The table covers 9 crystals of space group Imm2. Their density and maximum zone-centre phonon frequency without LO shift were not measured but calculated, using MACE-MPA-0 as implemented in MACE.

\begin{tabular}{lrr}
\hline
crystal & density (g/cm³) & max. phonon at Γ, no LO shift (cm⁻¹) \\
\hline
MgHfFe2Pt2 & 12.45 & 298 \\
HfTiCrN3 & 8.85 & 502 \\
YAl3InN5 & 5.48 & 670 \\
TaSi4Ge4C & 5.09 & 473 \\
Ge5Se2S3 & 4.75 & 218 \\
Ga5P3N2 & 4.64 & 450 \\
BaSrAs & 4.58 & 128 \\
BaSrSn & 4.41 & 107 \\
Mg2BeO3 & 2.82 & 702 \\
\hline
\end{tabular}

No clear connection between the maximum zone-centre phonon frequency without LO shift and the density appeared in these data. The 3 crystals that contain nitrogen had a mean maximum zone-centre phonon frequency without LO shift of 541 cm⁻¹, the others one of 321 cm⁻¹. Of all entries, Mg2BeO3 had the highest maximum zone-centre phonon frequency without LO shift, at 702 cm⁻¹, and BaSrSn the lowest, at 107 cm⁻¹.